**Density, Debye temperature and elastic constant C12 of crystals of three elements**

For 10 crystals of three elements we calculated the density, Debye temperature and elastic constant C12 with PET-OMat-S, running UPET, and the results are summarised below.

| crystal | structure | density (g/cm³) | elastic Debye temperature (K) | C12 (GPa) |
|---|---|---|---|---|
| Al5GaN6 | P-6m2 | 3.91 | 804 | 176.56 |
| Al4PN3 | P-43m | 2.92 | 753 | 119.30 |
| GaAlN2 | R3m | 4.62 | 735 | 102.96 |
| ZrTiN2 | P4/mmm | 6.29 | 689 | 202.54 |
| Ti2AlAg | I4/mmm | 5.72 | 332 | 78.13 |
| Li2AlPt | F-43m | 7.10 | 317 | 70.85 |
| HfZnGa | P-62m | 10.10 | 293 | 60.58 |
| CuAg2Ir3 | P3m1 | 15.69 | 286 | 148.52 |
| LiCeBi | half-Heusler | 7.26 | 192 | 27.77 |
| TlFe3Se3 | P6_3/m | 6.62 | 142 | 23.55 |

The Debye temperature generally runs against the density: where one is higher, the other is usually lower. The tendency does not hold for HfZnGa against TlFe3Se3: the density is higher for HfZnGa (10.10 g/cm³ against 6.62 g/cm³), whereas its Debye temperature is higher (293 K against 142 K).

Al5GaN6 has the highest Debye temperature in the table (804 K), and TlFe3Se3 the lowest Debye temperature (142 K). Of the crystals listed, 4 contain nitrogen. Their mean Debye temperature is 745 K, compared with 260 K for the rest.